The mean nearest-neighbour distance, longitudinal speed of sound and Young's modulus below were calculated for 9 crystals of space group Pmc2_1 that contain silicon with PBEsol, using the unnamed code.

| crystal | mean nearest-neighbour distance (Å) | longitudinal speed of sound (km/s) | Young's modulus (GPa) |
|---|---|---|---|
| Th2SiGe | 2.8812 | 3.95 | 103 |
| PdPtSiGe | 2.4576 | 4.83 | 173 |
| NiPdSiGe | 2.3567 | 5.73 | 193 |
| PdPtSi2 | 2.4247 | 5.29 | 197 |
| NiIrSi2 | 2.3244 | 5.61 | 209 |
| CoPtSi2 | 2.2886 | 5.88 | 261 |
| PtIrSi2 | 2.4035 | 5.28 | 266 |
| Ti2SiC | 2.1860 | 8.90 | 335 |
| VCo2WSi2 | 2.3186 | 6.76 | 336 |

Where the longitudinal speed of sound is higher, the mean nearest-neighbour distance is usually smaller. Compare NiPdSiGe and NiIrSi2: the longitudinal speed of sound of NiPdSiGe is higher (5.73 km/s against 5.61 km/s), but its mean nearest-neighbour distance is larger (2.3567 Å against 2.3244 Å).